Using VASP 6.6.1 at the r2SCAN level, we computed the density of states near the Fermi level and Fermi velocity of 10 crystals of space group P4/mmm. The table collects these results. The column with the mean atomic mass comes straight from the formula, not from the calculations.

```
crystal	DOS within 0.2 eV of the Fermi level (states/eV per atom)	mean Fermi velocity (×10⁵ m/s)	mean atomic mass (u)
TaRuCN	0.65	3.90	77.01
Zr2PC	0.30	7.49	56.36
NbIr	0.76	6.55	142.56
In3Au	0.39	10.18	135.36
ZrNbC2	0.30	7.15	52.04
ZnCdTe2	0.42	4.83	108.25
HfTaMo2	1.17	4.80	137.84
VIr	1.04	4.51	121.58
ScInP2	0.29	5.54	55.43
Nb2CuRu	0.74	3.22	87.61
```

In most cases, the crystal with the higher density of states near the Fermi level also has the higher mean atomic mass. A counterexample is found in Nb2CuRu and In3Au: 0.74 states/eV per atom against 0.39 states/eV per atom in density of states near the Fermi level, so Nb2CuRu has the higher density of states near the Fermi level, but 87.61 u against 135.36 u in mean atomic mass, so its mean atomic mass is lower. The density of states near the Fermi level is highest for HfTaMo2, at 1.17 states/eV per atom, and lowest for ScInP2, at 0.29 states/eV per atom.